# Results for crystals that contain cobalt: degrees of spin polarisation near the Fermi level

The values in this table come from LDA calculations in VASP and cover the degrees of spin polarisation near the Fermi level of 10 crystals that contain cobalt. Before these calculations, we relax all crystal structures with PBEsol. The formula alone fixes the mean atomic mass, so this column is not a calculated result.

```json
[
  {"crystal": "Cd2Co3Ni3N2", "structure": "Pmmm", "mean atomic mass (u)": 61, "degree of spin polarisation (%)": 6.13},
  {"crystal": "Fe2CoNi", "structure": "P4/mmm", "mean atomic mass (u)": 57, "degree of spin polarisation (%)": 75.63},
  {"crystal": "Fe2CoNi2", "structure": "I4mm", "mean atomic mass (u)": 58, "degree of spin polarisation (%)": 60.77},
  {"crystal": "AlCoRu", "structure": "Cmcm", "mean atomic mass (u)": 62, "degree of spin polarisation (%)": 11.88},
  {"crystal": "Cd2Co3Ni3N2", "structure": "P4mm", "mean atomic mass (u)": 61, "degree of spin polarisation (%)": 20.92},
  {"crystal": "KMnCoAs2", "structure": "I-4m2", "mean atomic mass (u)": 61, "degree of spin polarisation (%)": 47.84},
  {"crystal": "Mn3Fe4Co", "structure": "C2/m", "mean atomic mass (u)": 56, "degree of spin polarisation (%)": 36.50},
  {"crystal": "Co2As", "structure": "P4/nmm", "mean atomic mass (u)": 64, "degree of spin polarisation (%)": 45.95},
  {"crystal": "CoAg", "structure": "WC type", "mean atomic mass (u)": 83, "degree of spin polarisation (%)": 76.28},
  {"crystal": "Co3Au3Sn2", "structure": "R-3m", "mean atomic mass (u)": 126, "degree of spin polarisation (%)": 53.44}
]
```

Across these crystals, knowing the mean atomic mass tells little about the degree of spin polarisation near the Fermi level. Cd2Co3Ni3N2 (Pmmm) marks the lower end of the degree of spin polarisation near the Fermi level values with 6.13 %, and CoAg the upper end with 76.28 %.